For 10 crystals that contain beryllium, the band gaps were calculated in VASP 6.6.1 with r2SCAN+rVV10, and the table collects the results. The structures had been relaxed beforehand with r2SCAN. The mean atomic mass followed directly from the chemical formula.

```
crystal,structure,band gap (eV),mean atomic mass (u)
ZnBeS2,Pmc2_1,3.7,35
ZnBeTe2,Pmc2_1,2.0,82
BeF2,P3_121,9.3,16
BeGeAs2,I-42d,0.9,58
HfBe2,P6/mmm,0.0,66
BeReN2,P6_3/mmc,0.0,56
BeSiN2,Pna2_1,5.8,16
BeSiN2,Pmn2_1,4.5,16
BeSiN2,P3m1,3.4,16
BeSnAs2,I-42d,1.0,69
```

Where the mean atomic mass was higher, the band gap was usually smaller. One exception was ZnBeTe2: its mean atomic mass was higher than that of BeReN2 (82 u against 56 u), yet its band gap was larger (2.0 eV against 0.0 eV).